**Computed electron affinity and ionisation energy for a set of films that contain oxygen**

Using PBE+D3(BJ) calculations run in CP2K, the electron affinity and ionisation energy were determined for 7 films that contain oxygen. The results are shown below. Structural relaxation had been carried out with r2SCAN before the properties were calculated.

```
crystal          crystal structure    film  electron affinity (eV)  ionisation energy (eV)
K2O(110)              antifluorite   6.7 Å                     1.6                     2.6
Ca4P2O(100)                 I4/mmm  11.3 Å                     2.6                     2.9
Mg2Ge3O8(100)                 C2/m   4.9 Å                     2.1                     5.2
SrBiClO2(100)                 Cmcm   8.5 Å                     4.2                     5.7
AgO(001)                    P2_1/c  10.7 Å                     5.8                     5.8
Si2N2O(110)                 Cmc2_1   4.7 Å                     3.4                     6.8
Zn2CuAs2O8(001)                P-1  18.8 Å                     5.6                     7.6
```

Of the crystals listed, AgO(001) has the largest electron affinity (5.8 eV), while the smallest electron affinity belongs to K2O(110) (1.6 eV). Sorting the crystals by ionisation energy reveals a general tendency for the electron affinity to be larger where the ionisation energy is higher. A counterexample is provided by Mg2Ge3O8(100), whose ionisation energy of 5.2 eV is higher than the 2.9 eV of Ca4P2O(100), while its electron affinity of 2.1 eV is smaller than that of Ca4P2O(100), which is 2.6 eV.